The table lists the elastic constant C33 and Poisson's ratio of 10 crystals that contain gallium. We calculate all values with PET-MAD-S 1.6 in UPET.

| crystal | structure | C33 (GPa) | Poisson's ratio |
|---|---|---|---|
| GaInAg2O4 | P-3m1 | 356 | 0.3858 |
| Ga5Sb4As | I-4m2 | 82 | 0.2422 |
| Sc3GaN4 | R-3m | 430 | 0.2469 |
| Al2GaIn2P5 | R3m | 147 | 0.2723 |
| Ga2InAsP2 | I-4m2 | 104 | 0.2578 |
| Ga5InSb4As2 | P3m1 | 108 | 0.2535 |
| GaCuTe2 | I-42d | 71 | 0.2968 |
| LaGa3Ag | I-4m2 | 119 | 0.2884 |
| GaAgO2 | R-3m | 407 | 0.3591 |
| GaCuSe2 | P-4m2 | 92 | 0.3082 |

The table spans Poisson's ratio values between 0.2422, for Ga5Sb4As, and 0.3858, for GaInAg2O4. We find no clear trend linking the Poisson's ratio to the elastic constant C33 across these crystals. The 3 crystals that contain silver have a mean Poisson's ratio of 0.3444, and the remaining ones a mean Poisson's ratio of 0.2682.